The table below gives the substitution energy and density of states near the Fermi level of 7 point defects in crystals that contain aluminium, calculated with PBE in the unnamed plane-wave code.

\begin{tabular}{lrrrr}
\hline
crystal & crystal structure & defect & substitution energy (eV) & DOS within 0.4 eV of the Fermi level (states/eV per atom) \\
\hline
TiAl6Pt2 & I4/mmm & Cd-doped, cell of 36 atoms & 1.4 & 0.6 \\
LuAl7Au3 & R-3c & Li-doped, cell of 44 atoms & 1.8 & 0.2 \\
AlGa2PN2 & P3m1 & O-doped, cell of 36 atoms & -1.1 & 0.1 \\
NbAl10Mo & R-3 & Si-doped, cell of 48 atoms & 0.4 & 0.2 \\
AlIn & P4/mmm & Zn-doped, cell of 32 atoms & 0.2 & 0.5 \\
YAl2 & cubic Laves & Zr-doped, cell of 24 atoms & 0.2 & 0.5 \\
Al5Mo & R-3c & Cr-doped, cell of 48 atoms & 0.9 & 0.3 \\
\hline
\end{tabular}

Knowing the substitution energy of a crystal here tells you little about its density of states near the Fermi level. We consider only neutral defects, with energies given for exchange of atoms with the pure elements.